# Calculated elastic constant C11, Poisson's ratio and longitudinal speed of sound of crystals that contain ruthenium

For 7 crystals that contain ruthenium, the elastic constant C11, Poisson's ratio and longitudinal speed of sound were calculated with r2SCAN+SOC using the unnamed code, and the results are given in the table.

| crystal | structure | C11 (GPa) | Poisson's ratio | longitudinal speed of sound (km/s) |
|---|---|---|---|---|
| PdRuSi2 | P4/mmm | 326.1 | 0.38 | 5.80 |
| VRuSb | half-Heusler | 255.4 | 0.36 | 5.43 |
| NbRuSb | half-Heusler | 281.0 | 0.32 | 5.58 |
| TaRuSb | half-Heusler | 291.9 | 0.32 | 5.06 |
| RuSi | CsCl type | 554.8 | 0.31 | 7.18 |
| TiRu | CsCl type | 448.6 | 0.28 | 6.69 |
| AlRu | CsCl type | 348.9 | 0.27 | 6.87 |

Values of the elastic constant C11 range from 255.4 GPa for VRuSb to 554.8 GPa for RuSi. In most cases, the longitudinal speed of sound is higher where the elastic constant C11 is higher. Counter to the trend, TaRuSb shows a longitudinal speed of sound of 5.06 km/s, which is lower than the 5.43 km/s found for VRuSb, even though TaRuSb has the higher elastic constant C11 (291.9 GPa against 255.4 GPa). Along the series VRuSb 255.4 GPa, NbRuSb 281.0 GPa, TaRuSb 291.9 GPa, in which one element is replaced by the next member of its group, the elastic constant C11 rises at each step. For the remaining crystals the mean elastic constant C11 is 419.6 GPa, whereas for the 3 crystals that contain antimony it is 276.1 GPa.